Crystals of space group Cmmm that contain oxygen: calculated minimum direct gap and volume per atom

We calculated the minimum direct gap and volume per atom for 9 crystals of space group Cmmm that contain oxygen and collected the results in the table below. The method was BLYP, and the program was SIESTA. The column with the mean atomic mass was taken from the formulas, not from the calculations.

```
crystal     minimum direct gap (eV)  mean atomic mass (u)  volume per atom (Å³)
ZrHfO4                        3.392                    56                 13.28
Ta2O5                         2.698                    63                 14.43
Hf3SiO8                       2.606                    58                 11.86
Zr2HfPb3O9                    2.459                    75                 15.12
HfTi2Pb3O9                    2.263                    69                 13.66
HfSiO4                        1.760                    45                 10.70
HfSn2Pb3O9                    1.638                    79                 14.98
ZrSiO4                        1.333                    31                 10.89
TiSiO4                        1.062                    23                  9.66
```

Looking down the volume per atom column, we found the largest value for Zr2HfPb3O9 (15.12 Å³) and the smallest for TiSiO4 (9.66 Å³). Next we compared the mean atomic mass with the volume per atom. Crystals with a higher mean atomic mass mostly had a larger volume per atom as well, though not in every case. The trend breaks for Hf3SiO8 and ZrHfO4. Although the mean atomic mass of Hf3SiO8 is higher (58 u, compared with 56 u for ZrHfO4), the volume per atom of Hf3SiO8 is smaller (11.86 Å³, compared with 13.28 Å³). Among the crystals, 4 contain silicon. Their mean volume per atom was 10.78 Å³, while the others had a mean volume per atom of 14.29 Å³. We then looked at a series in which one element moved down its group while the rest stayed the same: TiSiO4 9.66 Å³, ZrSiO4 10.89 Å³, HfSiO4 10.70 Å³. Here the volume per atom went up at some steps and down at others.